# Table of maximum shift of a host atom and outward shift of the neighbours for point defects in crystals that contain cadmium

The following values of maximum shift of a host atom and outward shift of the neighbours were obtained from PBE+D3(BJ) calculations in VASP for 8 point defects in crystals that contain cadmium.

| crystal | crystal structure | defect | max. shift of a host atom (Å) | mean outward shift of neighbours (Å) |
|---|---|---|---|---|
| CdHgI4 | P-4m2 | Hg-on-Cd antisite, cell of 24 atoms | 0.025 | 0.0 |
| CdHg3I3Br5 | Pmm2 | Cd-on-Hg antisite (next to 2 Br and 2 I), cell of 24 atoms | 0.053 | 0.0 |
| Cd2AuSbTe5 | P3m1 | Cd-on-Sb antisite, cell of 36 atoms | 0.118 | −0.1 |
| Cd2I3Cl | R-3m | Cl-on-I antisite, cell of 24 atoms | 0.125 | 0.0 |
| CdH2O2 | P-3m1 | H vacancy, cell of 29 atoms | 0.273 | 0.0 |
| Cd2Sb2Te5 | P-3m1 | Sb vacancy, cell of 35 atoms | 0.327 | −0.1 |
| CdGe2SnTe2 | R3m | Te vacancy (next to 3 Sn), cell of 23 atoms | 0.497 | −0.5 |
| ZnCdP2S6 | C2 | P vacancy, cell of 29 atoms | 1.678 | −0.4 |

The maximum shift of a host atom ranges from 0.025 Å for the Hg-on-Cd antisite in CdHgI4 to 1.678 Å for the P vacancy in ZnCdP2S6. In most cases, the crystals with a larger outward shift of the neighbours are those with a smaller maximum shift of a host atom. The tendency does not hold for every pair. For the H vacancy in CdH2O2, the outward shift of the neighbours is larger than for the Cd-on-Sb antisite in Cd2AuSbTe5 (0.0 Å and −0.1 Å), but the maximum shift of a host atom is larger (0.273 Å and 0.118 Å).